Consider 9 crystals of space group R-3m. For each of them, elastic constant C13 and elastic constant C12 were calculated with MACE-MPA-0, using MACE, and the results are collected in the table.

```
crystal  C13 (GPa)  C12 (GPa)
InAuS2          52         40
CoNiGe4         98         97
MnCdO2         100        125
AlCo2Rh        104        111
TaNiSi4        105        105
MgPdO2         115        185
IrRuSi4        154        168
Zr2V3N5        190        167
Nb4AlN5        249        229
```

The elastic constant C13 ranges from 52 GPa for InAuS2 up to 249 GPa for Nb4AlN5. Next, set elastic constant C12 against elastic constant C13. On the whole, the crystals with a higher elastic constant C12 are those with a higher elastic constant C13. Against the tendency, MnCdO2 combines a higher elastic constant C12 than TaNiSi4 (125 GPa against 105 GPa) with an elastic constant C13 that is lower (100 GPa against 105 GPa).